## Calculated volume per atom, maximum zone-centre phonon frequency without LO shift and minimum optical phonon frequency for crystals that contain tellurium

For 9 crystals that contain tellurium we calculated volume per atom, maximum zone-centre phonon frequency without LO shift and minimum optical phonon frequency with LDA, using CP2K, and collected the results in the table.

<table>
<tr><th>crystal</th><th>volume per atom (Å³)</th><th>max. phonon at Γ, no LO shift (cm⁻¹)</th><th>min. optical phonon at Γ (cm⁻¹)</th></tr>
<tr><td>Ga2GeTe4 (I-4m2)</td><td>26.315</td><td>164</td><td>-43.09</td></tr>
<tr><td>Ge4Te3Se (C2/m)</td><td>24.337</td><td>172</td><td>-100.50</td></tr>
<tr><td>InSbTe2Se (P2_1/m)</td><td>28.784</td><td>178</td><td>46.36</td></tr>
<tr><td>Ge2BiSbTe5 (R3m)</td><td>29.767</td><td>186</td><td>28.56</td></tr>
<tr><td>Bi2Te2S (R-3m)</td><td>30.151</td><td>196</td><td>41.65</td></tr>
<tr><td>Cd4TeSe3 (P3m1)</td><td>29.018</td><td>201</td><td>24.43</td></tr>
<tr><td>In2TeSe (P-6m2)</td><td>31.415</td><td>218</td><td>10.29</td></tr>
<tr><td>Zn4Te3Se (Pm)</td><td>25.908</td><td>218</td><td>36.86</td></tr>
<tr><td>Mo2TeSe2S (P3m1)</td><td>20.097</td><td>426</td><td>28.21</td></tr>
</table>

- Sorting the crystals by minimum optical phonon frequency leaves the maximum zone-centre phonon frequencies without LO shift without a clear trend.
- No crystal here exceeds the maximum zone-centre phonon frequency without LO shift of Mo2TeSe2S, which is 426 cm⁻¹, and none falls below that of Ga2GeTe4, which is 164 cm⁻¹.
- Ge2BiSbTe5 and Mo2TeSe2S have nearly the same minimum optical phonon frequency (28.56 cm⁻¹ and 28.21 cm⁻¹) but clearly different maximum zone-centre phonon frequencies without LO shift: 186 cm⁻¹ and 426 cm⁻¹.

We record imaginary phonon frequencies as negative numbers in the table. A structure with any of these is not stable in this form.